# Point defects in crystals that contain zirconium: maximum shift of a host atom and outward shift of the neighbours

Calculated values of maximum shift of a host atom and outward shift of the neighbours for 14 point defects in crystals that contain zirconium follow. Method: MACE-MPA-0+D3(BJ). Program: MACE 0.3.16.

| crystal | crystal structure | defect | max. shift of a host atom (Å) | mean outward shift of neighbours (Å) |
|---|---|---|---|---|
| Ba2ZrTiO6 | Fm-3m | Ti vacancy, cell of 39 atoms | 0.086 | 0.086 |
| ZrSiC2 | P3m1 | C vacancy (next to 4 Zr), cell of 31 atoms | 0.546 | 0.117 |
| ZrGe3O8 | Pmmm | O vacancy (site 1 of 4), cell of 35 atoms | 0.233 | 0.003 |
| Ba2ZrPbO6 | Fm-3m | Pb-on-Ba antisite, cell of 40 atoms | 0.024 | −0.013 |
| Ba2ZrSnO6 | Fm-3m | Sn vacancy, cell of 39 atoms | 0.089 | 0.049 |
| ZrTiO4 | I-4m2 | Zr vacancy, +1.6% biaxial strain in the (001) plane, cell of 29 atoms | 0.321 | 0.128 |
| ZrCl4 | P2/c | Cl vacancy (2-fold site), cell of 29 atoms | 0.315 | 0.246 |
| ZrHfSiGeO8 | I-4 | Zr-on-Hf antisite, cell of 48 atoms | 0.024 | 0.021 |
| ZrHfTeO3 | – | Zr vacancy, sheet, cell of 23 atoms | 0.301 | 0.139 |
| Zr3HfSe7S | P3m1 | Hf-on-Zr antisite (site 1 of 3), cell of 36 atoms | 0.033 | −0.026 |
| Zr2HfTiO8 | Pm | O vacancy (site 5 of 8), cell of 23 atoms | 0.246 | 0.101 |
| ZrHfSi2O8 | I-4m2 | Hf-on-Si antisite (site 2 of 2), cell of 36 atoms | 0.253 | 0.234 |
| Zr3Hf3N8 | Imm2 | Hf vacancy (6-fold site), cell of 27 atoms | 0.242 | 0.179 |
| ZrZnF6 | Fm-3m | Zr vacancy, cell of 31 atoms | 0.203 | 0.203 |

The Zr vacancy in ZrTiO4 and the Cl vacancy in ZrCl4 have nearly the same maximum shift of a host atom (0.321 Å and 0.315 Å) but clearly different outward shift of the neighbours (0.128 Å and 0.246 Å). In most cases, the outward shift of the neighbours is larger where the maximum shift of a host atom is larger.

One case against the trend: for the C vacancy in ZrSiC2 the maximum shift of a host atom is 0.546 Å and the outward shift of the neighbours is 0.117 Å, for the Hf-on-Si antisite in ZrHfSi2O8 the maximum shift of a host atom is 0.253 Å and the outward shift of the neighbours is 0.234 Å. The larger maximum shift of a host atom here comes with the smaller outward shift of the neighbours. The mean maximum shift of a host atom is 0.066 Å among the 3 crystals that contain barium and 0.247 Å among the others.